Crystals that contain niobium: calculated formation energy and density

I calculated the formation energy and density of 7 crystals that contain niobium with r2SCAN in VASP 6.6.1 and list the results in the table below. Unlike the other columns, the mean atomic mass requires no calculation and is derived from the formula alone.

```json
[
  {"crystal": "NbAl10Mo", "structure": "R-3", "formation energy (eV/atom)": -0.27, "mean atomic mass (u)": 38.2, "density (g/cm³)": 4.09},
  {"crystal": "ZrTi2NbSi8", "structure": "Pm", "formation energy (eV/atom)": -0.52, "mean atomic mass (u)": 42.0, "density (g/cm³)": 4.65},
  {"crystal": "Nb3RuO8", "structure": "R-3", "formation energy (eV/atom)": -2.22, "mean atomic mass (u)": 42.3, "density (g/cm³)": 6.56},
  {"crystal": "NbVIr2O8", "structure": "Cmm2", "formation energy (eV/atom)": -1.91, "mean atomic mass (u)": 54.7, "density (g/cm³)": 8.41},
  {"crystal": "Nb4W2C3", "structure": "C2/m", "formation energy (eV/atom)": -0.44, "mean atomic mass (u)": 86.1, "density (g/cm³)": 10.60},
  {"crystal": "Nb6GaPb", "structure": "Pm-3", "formation energy (eV/atom)": -0.08, "mean atomic mass (u)": 104.3, "density (g/cm³)": 9.54},
  {"crystal": "Ta3NbC2", "structure": "P2/m", "formation energy (eV/atom)": -0.70, "mean atomic mass (u)": 110.0, "density (g/cm³)": 13.13}
]
```

I observe a tendency for the density to increase along with the mean atomic mass, with some exceptions. An exception: Nb6GaPb has a higher mean atomic mass than Nb4W2C3 (104.3 u against 86.1 u), yet its density of 9.54 g/cm³ is lower than the 10.60 g/cm³ of Nb4W2C3. The lower density of Nb6GaPb compared with Nb4W2C3 comes from its larger volume per atom, 18.16 Å³ against 13.50 Å³. Density equals the mean atomic mass over the volume per atom, so the extra room outweighs the heavier atoms of Nb6GaPb.